The following data cover 10 point defects in crystals that contain indium. For each, the table gives the defect formation energy, outward shift of the neighbours and maximum shift of a host atom, calculated with PET-OMat-S+D3(BJ) in UPET.

| crystal | crystal structure | defect | defect formation energy (eV) | mean outward shift of neighbours (Å) | max. shift of a host atom (Å) |
|---|---|---|---|---|---|
| GaInAs2 | P3m1 | In-on-Ga antisite, cell of 36 atoms | 0.14 | 0.131 | 0.13 |
| GaInS3 | R32 | In-on-Ga antisite, cell of 30 atoms | −0.07 | 0.108 | 0.14 |
| AlIn3SbP3 | Amm2 | Al-on-Sb antisite, cell of 32 atoms | 2.21 | −0.073 | 0.17 |
| GaInTe2 | P-6m2 | Ga-on-Te antisite (next to 3 In), cell of 32 atoms | 2.12 | −0.323 | 0.34 |
| GaInSe2 | – | Se vacancy (next to 3 In), sheet, cell of 35 atoms | 1.83 | −0.302 | 0.35 |
| Ga3InTe2S2 | P3m1 | Te vacancy (site 2 of 2), cell of 31 atoms | 2.10 | −0.399 | 0.42 |
| AlInSbP | R3m | In vacancy, cell of 27 atoms | 3.56 | −0.322 | 0.49 |
| In2BiSbTe6 | – | In-on-Te antisite (next to 2 Bi and 1 In), sheet, cell of 20 atoms | 0.99 | 0.056 | 0.57 |
| In2SbP | P3m1 | P vacancy, cell of 35 atoms | 1.68 | −0.349 | 1.43 |
| Ga3InTeSe3 | P3m1 | Ga vacancy (next to 1 Ga and 3 Se), −0.75% biaxial strain in the (0001) plane, cell of 31 atoms | 1.40 | −0.650 | 2.29 |

The maximum shift of a host atom ranges from 0.13 Å for the In-on-Ga antisite in GaInAs2 to 2.29 Å for the Ga vacancy in Ga3InTeSe3. The maximum shift of a host atom and the outward shift of the neighbours tend to run in opposite directions here. Where the maximum shift of a host atom is larger, the outward shift of the neighbours is mostly smaller. Compare the In-on-Te antisite in In2BiSbTe6 with the Ga-on-Te antisite in GaInTe2: the maximum shift of a host atom of the In-on-Te antisite in In2BiSbTe6 is larger (0.57 Å against 0.34 Å), while its outward shift of the neighbours is larger (0.056 Å against −0.323 Å). This runs against the tendency. Defect energies in this table are for neutral defects, with atoms exchanged with the pure elements.